### Crystals that contain calcium: formation energy, maximum atomic spin moment, volume per atom and band gap on the k-point mesh

This table contains 10 crystals that contain calcium. Their formation energy, maximum atomic spin moment, volume per atom and band gap on the k-point mesh were not taken from experiment but calculated with PBE+U in VASP. Zero stands for any gap under 0.1 eV.

| crystal | structure | formation energy (eV/atom) | max. spin moment of an atom (μB) | volume per atom (Å³) | gap on the k-point mesh (eV) |
|---|---|---|---|---|---|
| Ba2CaMn3O9 | Cmm2 | -2.40 | 3.2 | 12.61 | 0.00 |
| Ca4EuNi5 | P2_1/m | -0.13 | 6.7 | 22.30 | 0.00 |
| Ca2Ta3Ni2O10 | Fmm2 | -2.75 | 1.0 | 12.58 | 0.00 |
| Ca3FeCoO6 | R-3c | -2.45 | 4.2 | 12.05 | 0.56 |
| KCaCrF6 | P321 | -3.46 | 2.9 | 16.05 | 4.11 |
| Ca5VNi2O10 | I4/mmm | -2.40 | 1.2 | 12.42 | 0.00 |
| Ca3CoIrO6 | C2/c | -2.38 | 2.6 | 12.39 | 0.00 |
| Ca2GdGa7Ir2 | R-3m | -0.47 | 6.9 | 19.43 | 0.00 |
| CaCr2As2O10 | Fddd | -2.07 | 2.5 | 12.24 | 0.00 |
| CaV2Si2O8 | P-3c1 | -2.98 | 1.9 | 14.35 | 2.53 |

The formation energy ranges from -3.46 eV/atom for KCaCrF6 to -0.13 eV/atom for Ca4EuNi5. For most crystals in the table, a higher formation energy is accompanied by a smaller band gap on the k-point mesh. An exception to this tendency is Ca3FeCoO6: its formation energy is higher than that of Ca2Ta3Ni2O10 (-2.45 eV/atom against -2.75 eV/atom), yet its band gap on the k-point mesh is larger (0.56 eV against 0.00 eV). The 7 crystals that contain oxygen have a mean formation energy of -2.49 eV/atom, the remaining ones a mean of -1.35 eV/atom.